Here are bulk modulus, elastic constant C33 and formation energy for 12 crystals of space group I4/mmm that contain molybdenum. All values come from PET-OMat-S calculations run in UPET.

| crystal | bulk modulus (GPa) | C33 (GPa) | formation energy (eV/atom) |
|---|---|---|---|
| Ta3Mo2 | 214.61 | 328.02 | -0.1619 |
| Ni2Mo3Si10 | 162.17 | 309.97 | -0.2145 |
| Al3Mo2 | 140.89 | 266.93 | -0.0994 |
| NiMo2 | 217.05 | 266.06 | 0.2099 |
| LaMo2B2 | 97.56 | 154.13 | -0.1009 |
| TiMo8 | 232.91 | 411.66 | -0.0837 |
| Hf2TiMoN4 | 272.21 | 582.58 | -1.3994 |
| W2MoSi6 | 211.41 | 475.49 | -0.3831 |
| WMo8 | 252.12 | 443.45 | -0.0025 |
| Ta2NbMo2C5 | 305.59 | 589.50 | -0.3035 |
| TiMo2 | 189.22 | 274.44 | -0.1459 |
| Ta2MoC3 | 306.30 | 590.90 | -0.3866 |

There is a general tendency for a higher elastic constant C33 to come with a higher bulk modulus. Not every pair follows it. For Ni2Mo3Si10 the elastic constant C33 is 309.97 GPa and for NiMo2 it is 266.06 GPa, but the bulk modulus of Ni2Mo3Si10 (162.17 GPa) is lower than that of NiMo2 (217.05 GPa). Same story for W2MoSi6 versus TiMo8. The elastic constant C33 of W2MoSi6 is higher, 475.49 GPa compared with 411.66 GPa, but its bulk modulus is lower, at 211.41 GPa against 232.91 GPa for TiMo8. Ta2MoC3 comes out with the highest bulk modulus, 306.30 GPa. The lowest bulk modulus belongs to LaMo2B2, at 97.56 GPa.